The table lists the density of states near the Fermi level, distance to the site's neighbours and change in volume per atom of 7 point defects in crystals that contain carbon, calculated with r2SCAN in the unnamed plane-wave code.

| crystal | crystal structure | defect | DOS within 0.4 eV of the Fermi level (states/eV per atom) | mean distance to neighbours (Å) | change in volume (%) |
|---|---|---|---|---|---|
| Si6GeC5 | Pmm2 | Ga-doped, cell of 48 atoms | 0.052 | 2.049 | 0.936 |
| MoSi5C6 | Cm | P-doped, cell of 36 atoms | 0.133 | 2.280 | 2.737 |
| Ti2CN | R-3m | S-doped, cell of 28 atoms | 0.329 | 2.332 | 4.037 |
| Hf4CN2 | I4/mmm | S-doped, cell of 35 atoms | 0.404 | 2.452 | 2.623 |
| Sc2C | CdI2 type | P-doped, cell of 27 atoms | 0.768 | 2.499 | 3.038 |
| TiTa3C3 | R3m | 16.7% P | 0.355 | 2.502 | 5.360 |
| TiV3Al2C2 | P3m1 | Cd-doped, cell of 32 atoms | 0.493 | 2.867 | 1.519 |

In most cases, a larger distance to the site's neighbours was accompanied by a higher density of states near the Fermi level. The trend was broken by TiTa3C3 with 16.7% P and S-doped Hf4CN2: although the distance to the site's neighbours was larger for TiTa3C3 with 16.7% P (2.502 Å) than for S-doped Hf4CN2 (2.452 Å), the density of states near the Fermi level of TiTa3C3 with 16.7% P was lower, at 0.355 states/eV per atom against 0.404 states/eV per atom. The crystals P-doped Sc2C and TiTa3C3 with 16.7% P had nearly the same distance to the site's neighbours (2.499 Å and 2.502 Å) but clearly different values of density of states near the Fermi level (0.768 states/eV per atom and 0.355 states/eV per atom).